Listed below are 7 crystals of space group P4/mmm that contain cobalt together with their lattice parameter a, c-axis Drude plasma energy and maximum atomic spin moment, as obtained from calculations with PBE in VASP 6.6.1.

| crystal | a (Å) | c-axis Drude plasma energy (eV) | max. spin moment of an atom (μB) |
|---|---|---|---|
| Co2NiPt | 3.6279 | 6.54 | 1.81 |
| Co2AgIr | 3.8808 | 6.26 | 1.92 |
| TaAlCo2 | 2.8076 | 5.42 | 0.89 |
| TaNbCo2 | 3.0767 | 4.33 | 1.43 |
| Co2RhW | 3.7256 | 4.17 | 0.42 |
| TiAl2Co | 2.8347 | 4.51 | 0.08 |
| CoPd | 2.6655 | 6.44 | 1.91 |

The maximum atomic spin moment and the c-axis Drude plasma energy show a broad tendency to go together. Crystals with a larger maximum atomic spin moment mostly also have a higher c-axis Drude plasma energy. The trend does not hold for all pairs. The maximum atomic spin moment of Co2AgIr is larger than that of Co2NiPt (1.92 μB against 1.81 μB), but its c-axis Drude plasma energy is lower (6.26 eV against 6.54 eV). Of all crystals listed, Co2NiPt shows the highest c-axis Drude plasma energy (6.54 eV). At the other end of the range stands Co2RhW, with 4.17 eV.